Calculated with PBE in VASP 6.6.1: maximum shift of a host atom and outward shift of the neighbours of 8 tantalum vacancies.

\begin{tabular}{lrrrr}
\hline
crystal & crystal structure & defect & max. shift of a host atom (Å) & mean outward shift of neighbours (Å) \\
\hline
TaNbO5 & C2/m & Ta vacancy, cell of 27 atoms & 0.765 & 0.19 \\
TiTaC2 & Pmm2 & Ta vacancy, cell of 31 atoms & 0.288 & 0.15 \\
TaMoN2 & P3m1 & Ta vacancy (site 1 of 2), cell of 31 atoms & 0.187 & 0.06 \\
TaCoSb & half-Heusler & Ta vacancy, cell of 23 atoms & 0.144 & 0.14 \\
HfTaN2 & P-6m2 & Ta vacancy, cell of 35 atoms & 0.130 & 0.11 \\
Hf2Ta3C5 & C2/m & Ta vacancy (site 2 of 2), cell of 29 atoms & 0.117 & 0.09 \\
Ta3NbC4 & P-6m2 & Ta vacancy (site 2 of 2), cell of 31 atoms & 0.106 & 0.05 \\
TaNbP2 & Imm2 & Ta vacancy, cell of 35 atoms & 0.073 & -0.03 \\
\hline
\end{tabular}

The Ta vacancy in TaNbO5 has the largest maximum shift of a host atom in the table, 0.765 Å. The Ta vacancy in TaNbP2 has the smallest, 0.073 Å. The table shows a tendency: a larger outward shift of the neighbours goes mostly with a larger maximum shift of a host atom. Against the trend, the Ta vacancy in HfTaN2 has a larger outward shift of the neighbours than the Ta vacancy in TaMoN2, 0.11 Å against 0.06 Å, and a maximum shift of a host atom that is smaller, 0.130 Å against 0.187 Å.